Below are 9 crystals of space group Pmmm that contain nitrogen with their bulk modulus, lattice parameter b and minimum direct gap, all computed with PBEsol using VASP.

| crystal | bulk modulus (GPa) | b (Å) | minimum direct gap (eV) |
|---|---|---|---|
| Y3ScIn2N6 | 173 | 4.727 | 0.4 |
| YSc2InN4 | 191 | 4.671 | 0.7 |
| YSc2GaN4 | 198 | 4.637 | 0.5 |
| YSc2AlN4 | 204 | 4.593 | 0.2 |
| Sc3InN4 | 204 | 4.528 | 0.6 |
| Sc2AlInN4 | 209 | 4.470 | 0.8 |
| Sc3GaN4 | 213 | 4.458 | 0.4 |
| Sc3AlN4 | 220 | 4.424 | 0.2 |
| Sc2AlGaN4 | 218 | 4.346 | 0.7 |

A larger lattice parameter b generally goes with a lower bulk modulus here, though not in every case. The tendency fails for Sc3AlN4 compared with Sc2AlGaN4. Its lattice parameter b is larger (4.424 Å against 4.346 Å), but its bulk modulus is higher (220 GPa against 218 GPa). The 4 crystals that contain yttrium have a mean bulk modulus of 192 GPa, the others one of 213 GPa.